### Oxygen interstitials: maximum shift of a host atom, defect formation energy and gap between filled and empty levels

We calculated the maximum shift of a host atom, defect formation energy and gap between filled and empty levels of 8 oxygen interstitials with r2SCAN, using VASP. The table shows the results.

\begin{tabular}{lrrrrr}
\hline
crystal & crystal structure & defect & max. shift of a host atom (Å) & defect formation energy (eV) & gap between filled and empty levels (eV) \\
\hline
C & diamond & O interstitial, cell of 55 atoms & 0.39 & 8.2 & 4.2 \\
Si3GeO8 & Cmmm & O interstitial, cell of 25 atoms & 0.68 & 4.8 & 4.7 \\
Al2O3 & C2/m & O interstitial, cell of 31 atoms & 0.34 & 2.4 & 4.4 \\
ZrHf2TiO8 & I-42m & O interstitial, cell of 25 atoms & 0.76 & 1.9 & 3.5 \\
MgZn2CdO4 & Pm & O interstitial, cell of 33 atoms & 0.83 & 1.3 & 1.4 \\
K2ZrO3 & Pnma & O interstitial, cell of 25 atoms & 0.35 & 0.1 & 4.2 \\
AlIn2N3 & P3m1 & O interstitial, cell of 25 atoms & 0.64 & -0.4 & 0.8 \\
SnPb4Se3S2 & R-3m & O interstitial, cell of 31 atoms & 0.47 & -0.4 & 0.4 \\
\hline
\end{tabular}

As a tendency, the gap between filled and empty levels increases with the defect formation energy, so crystals with a higher defect formation energy mostly show a larger gap between filled and empty levels. The O interstitial in C and the O interstitial in Al2O3 break the pattern. The defect formation energy is 8.2 eV for the O interstitial in C and 2.4 eV for the O interstitial in Al2O3, yet the gap between filled and empty levels of the O interstitial in C, 4.2 eV, is smaller than the 4.4 eV of the O interstitial in Al2O3.

The defect energies are for neutral defects, with atoms exchanged with the pure elements.